# Computed Fermi velocities for crystals that contain copper

Using VASP 6.6.1, r2SCAN calculations were carried out for 8 crystals that contain copper. The table holds their calculated Fermi velocities. The geometries came from an earlier relaxation with LDA. No calculation was needed for the mean atomic mass, which followed from the formula.

| crystal | structure | mean atomic mass (u) | mean Fermi velocity (×10⁵ m/s) |
|---|---|---|---|
| InCoCuAu | F-43m | 108.57 | 7.053 |
| CdCuO2 | P4/mmm | 51.99 | 6.555 |
| SrCuO2 | P4/mmm | 45.79 | 7.075 |
| TiCu | P4/nmm | 55.71 | 4.051 |
| CuPbO2 | P4/mmm | 75.69 | 5.338 |
| CaCuO2 | P4/mmm | 33.91 | 6.947 |
| Cu3Sn | P-6m2 | 77.34 | 7.882 |
| InCoNiCu | F-43m | 74.00 | 2.541 |

The Fermi velocity was highest for Cu3Sn, with 7.882 ×10⁵ m/s, and lowest for InCoNiCu, with 2.541 ×10⁵ m/s. In this set, the mean atomic mass did not follow the Fermi velocity in any clear way. For InCoCuAu the Fermi velocity was 7.053 ×10⁵ m/s and the mean atomic mass 108.57 u. For CaCuO2 the Fermi velocity was close, at 6.947 ×10⁵ m/s, but the mean atomic mass was 33.91 u.